Using Quantum ESPRESSO 7.5 at the LDA level, I obtained the effective hole mass, density and lattice parameter a of 6 crystals of space group I4/mmm, as listed below. The mean atomic mass is not a result of my calculations. It follows directly from the formula.

| crystal | hole mass (mₑ) | mean atomic mass (u) | density (g/cm³) | a (Å) |
|---|---|---|---|---|
| Ca4P2O | 0.51 | 34.04 | 2.8 | 4.401 |
| C | 0.51 | 12.01 | 3.4 | 4.328 |
| Li2GeN2 | 1.07 | 22.90 | 2.8 | 3.638 |
| Li2SiN2 | 1.25 | 14.00 | 1.8 | 3.585 |
| Li2CN2 | 1.04 | 10.78 | 1.6 | 3.563 |
| Sc2SeO2 | 0.46 | 40.18 | 4.8 | 3.544 |

- The effective hole mass ranges from 0.46 mₑ for Sc2SeO2 up to 1.25 mₑ for Li2SiN2.
- The density and the effective hole mass tend to move in opposite directions: where the density is higher, the effective hole mass is mostly smaller.
- The tendency does not hold for Li2GeN2 and Li2CN2: although the density of Li2GeN2 (2.8 g/cm³) is higher than that of Li2CN2 (1.6 g/cm³), the effective hole mass of Li2GeN2 (1.07 mₑ) is larger than that of Li2CN2 (1.04 mₑ).
- Of the crystals in the table, 3 contain lithium. Their mean effective hole mass is 1.12 mₑ, against 0.49 mₑ for the remaining ones.